Each of the 12 sheets that contain tellurium in the table was calculated with rVV10 in the unnamed plane-wave code, and the table gives the resulting density of states near the Fermi level and energy above the bulk.

| crystal | form | DOS within 0.2 eV of the Fermi level (states/eV per atom) | energy above the bulk (J/m²) |
|---|---|---|---|
| NbWTe4 | single layer | 0.67 | 0.501 |
| SiSnTe | single layer | 0.46 | 0.543 |
| Ti2Te2C | 2 layers | 0.97 | 0.471 |
| TaSnTe4 | 2 layers | 0.38 | 0.429 |
| SnPbTeSe2 | 2 layers | 0.42 | 0.530 |
| ZrHfTeS3 | 2 layers | 0.12 | 0.363 |
| TaTeS | single layer | 1.04 | 0.466 |
| B2TeC | single layer | 0.19 | 0.627 |
| Zr2TiTe6 | 2 layers | 0.35 | 0.469 |
| VNi3Te8 | single layer | 0.62 | 0.596 |
| MgSiTe3 | single layer | 0.45 | 0.394 |
| ReWTeS3 | 2 layers | 0.45 | 0.487 |

Among these crystals, B2TeC has the highest energy above the bulk, 0.627 J/m², and ZrHfTeS3 has the lowest, 0.363 J/m². No clear connection between density of states near the Fermi level and energy above the bulk can be seen among these crystals. Separating the table into crystals that contain sulfur and those that do not gives mean energies above the bulk of 0.439 J/m² for the 3 in the first group and 0.507 J/m² for the rest.